The elastic constant C11 and formation energy of 10 crystals that contain arsenic were computed at the MACE-MPA-0 level with MACE. The table below collects the results.

```
crystal      structure  C11 (GPa)  formation energy (eV/atom)
Al4As3PO16         I-4      42.29                       −2.33
In6SbAs4P           R3      79.74                       −0.22
Li3Ag3AsP         P3m1      92.89                       −0.31
Al2Ga2Sb3As      P-4m2      94.61                       −0.20
AlGa4In3As8        R3m      96.89                       −0.30
In5As2P2N          R3m     102.58                       −0.07
Al3GaIn3As7        R3m     103.49                       −0.33
Al6Sb2As3P        P3m1     110.34                       −0.15
Li5ZrAs2N       P4/mmm     112.04                       −0.76
Ti2Ru2AsP          P-6     334.21                       −0.87
```

The highest formation energy was found for In5As2P2N, at −0.07 eV/atom. The lowest formation energy belonged to Al4As3PO16, at −2.33 eV/atom. No clear relation between formation energy and elastic constant C11 was seen in this table.